### Crystals of space group I4mm: Young's modulus, elastic constant C12 and Drude plasma energy

The table lists Young's modulus, elastic constant C12 and Drude plasma energy for 17 crystals of space group I4mm. All values were calculated with PBEsol in VASP.

```
crystal    Young's modulus (GPa)  C12 (GPa)  Drude plasma energy (eV)
HfTaNbC3                  526.14     225.80                     6.447
Ti2NbC2N                  506.32     190.80                     6.025
Ti2NbCN2                  489.36     227.58                     6.858
HfTi2C2N                  480.72     156.96                     5.029
ZrHf2CN2                  459.77     195.67                     6.743
Hf2NbCN2                  447.46     256.05                     6.771
Zr2NbCN2                  425.24     237.07                     6.592
TiWGe                     264.44     147.37                     3.344
AlWMo                     256.79     164.96                     4.823
TaWGe                     216.61     173.62                     5.977
AlNiPt                    198.80     168.31                     5.691
TiAlCo                    194.30      85.60                     3.488
ScIrSi3                   113.66     101.79                     3.892
LaGa3Pt                   101.65      66.18                     4.523
SrGa3Pt                    84.63      36.86                     5.556
BaGa3Pt                    81.55      36.25                     5.027
SrMg2ZnIn                  34.91      38.14                     5.980
```

For Drude plasma energy, the top value is 6.858 eV, for Ti2NbCN2. The bottom value is 3.344 eV, for TiWGe. There is a tendency here. Crystals with a higher elastic constant C12 usually have a higher Drude plasma energy.

AlWMo goes against this: its elastic constant C12 is higher than that of SrMg2ZnIn (164.96 GPa against 38.14 GPa), yet its Drude plasma energy is lower (4.823 eV against 5.980 eV). TiWGe against SrGa3Pt is likewise an exception. Elastic constant C12: 147.37 GPa for TiWGe, 36.86 GPa for SrGa3Pt. Drude plasma energy: 3.344 eV for TiWGe, 5.556 eV for SrGa3Pt. So TiWGe has the higher elastic constant C12 but the lower Drude plasma energy. Down one group: Ti2NbCN2 6.858 eV, Zr2NbCN2 6.592 eV, Hf2NbCN2 6.771 eV. The Drude plasma energy does not change in one direction. The 5 crystals that contain niobium have a mean Drude plasma energy of 6.539 eV. The others have a mean Drude plasma energy of 5.006 eV.